## Crystals that contain titanium: mean nearest-neighbour distance, density of states near the Fermi level and formation energy

For 13 crystals that contain titanium we list here the mean nearest-neighbour distance, density of states near the Fermi level and formation energy, which were obtained from calculations with PBE, carried out in Quantum ESPRESSO.

| crystal | structure | mean nearest-neighbour distance (Å) | DOS within 0.2 eV of the Fermi level (states/eV per atom) | formation energy (eV/atom) |
|---|---|---|---|---|
| HfTiVN3 | P3m1 | 2.1402 | 0.5 | -1.4501 |
| TiHClO | Pmm2 | 1.6765 | 0.3 | -1.2750 |
| Ti3MoSi3Ge | Pm | 2.4948 | 0.6 | -0.5673 |
| Ba2TiMoO6 | Fm-3m | 2.1873 | 0.4 | -2.7351 |
| TiIn | P4/mmm | 3.0055 | 0.8 | -0.1552 |
| TiTaRu4 | F-43m | 2.6831 | 1.3 | -0.1049 |
| TiTaSi2 | Cmmm | 2.5772 | 0.5 | -0.3769 |
| TiNiWMo | F-43m | 2.6772 | 1.3 | -0.0534 |
| ZrTiN2 | P-3m1 | 2.2098 | 0.4 | -1.4146 |
| ZrTiNb2N4 | C2/m | 2.1702 | 0.3 | -1.3874 |
| TiNi | CsCl type | 2.6083 | 1.4 | -0.3541 |
| TiCoGe | P-62m | 2.4689 | 0.8 | -0.5924 |
| Hf2TiN3 | Immm | 2.2185 | 0.4 | -1.7171 |

Of the crystals listed, TiNiWMo has the highest formation energy, -0.0534 eV/atom, and Ba2TiMoO6 the lowest, at -2.7351 eV/atom. Comparing the formation energy with the mean nearest-neighbour distance, one finds that the two mostly rise together, a higher formation energy going with a larger mean nearest-neighbour distance in most of the table. Compare TiHClO and Hf2TiN3. Although the formation energy of TiHClO is higher (-1.2750 eV/atom against -1.7171 eV/atom), its mean nearest-neighbour distance (1.6765 Å) is smaller than the 2.2185 Å of Hf2TiN3. Another departure occurs between HfTiVN3 and Ba2TiMoO6. Here HfTiVN3 combines the higher formation energy, -1.4501 eV/atom as against -2.7351 eV/atom, with a mean nearest-neighbour distance of 2.1402 Å that is smaller than that of Ba2TiMoO6 (2.1873 Å). Among the 4 crystals that contain nitrogen, the formation energy is -1.4923 eV/atom on average, while the remaining crystals give a mean of -0.6905 eV/atom.